The table below lists the formation energy, effective hole mass, band gap and effective electron mass of 13 crystals that contain cadmium, calculated with LDA in SIESTA.

```
crystal	structure	formation energy (eV/atom)	hole mass (mₑ)	band gap (eV)	electron mass (mₑ)
ZrHfCd2O6	R3	-2.9759	2.133	2.64	0.39
MgCd2Se2S	P2_1	-0.8358	0.349	1.49	0.13
Mg2ZnCdS2O2	Pm	-1.6174	0.584	1.20	0.20
Cs2CdPbI6	Fm-3m	-1.4017	0.444	0.91	0.19
ZnCdSe2	P-4m2	-0.5346	0.177	0.83	0.07
Cd4Pb2SeS5	P3m1	-0.5528	1.109	0.82	0.79
Mg2ZnCdSO3	Pm	-1.9084	0.516	0.71	0.22
Zn2Cd2TeSeS2	Amm2	-0.5507	0.219	0.68	0.09
ZnCd3Te2S2	Cmm2	-0.4719	0.189	0.57	0.08
Cd3Te2Se	Imm2	-0.3711	0.128	0.54	0.05
Cd5HgTe6	P3m1	-0.1993	0.108	0.44	0.04
Cd4TeS3	Cm	-0.5584	0.234	0.42	0.09
MnZnCdS3	Imm2	-0.5899	0.363	0.34	3.37
```

At −0.1993 eV/atom, the formation energy of Cd5HgTe6 is the highest listed here. The lowest value, −2.9759 eV/atom, is that of ZrHfCd2O6. Taken as a whole, the table shows a tendency for the effective hole mass to be smaller in crystals whose formation energy is higher. Not every pair follows the pattern. For Cd4Pb2SeS5 and MgCd2Se2S, the formation energies are −0.5528 eV/atom and −0.8358 eV/atom, so Cd4Pb2SeS5 has the higher formation energy, yet the effective hole masses are 1.109 mₑ and 0.349 mₑ, and the effective hole mass of Cd4Pb2SeS5 is the larger one. Cd4Pb2SeS5 and Zn2Cd2TeSeS2 differ little in formation energy (−0.5528 eV/atom and −0.5507 eV/atom) but clearly in effective hole mass (1.109 mₑ and 0.219 mₑ).

It is common for LDA to give band gaps that are smaller than measured ones.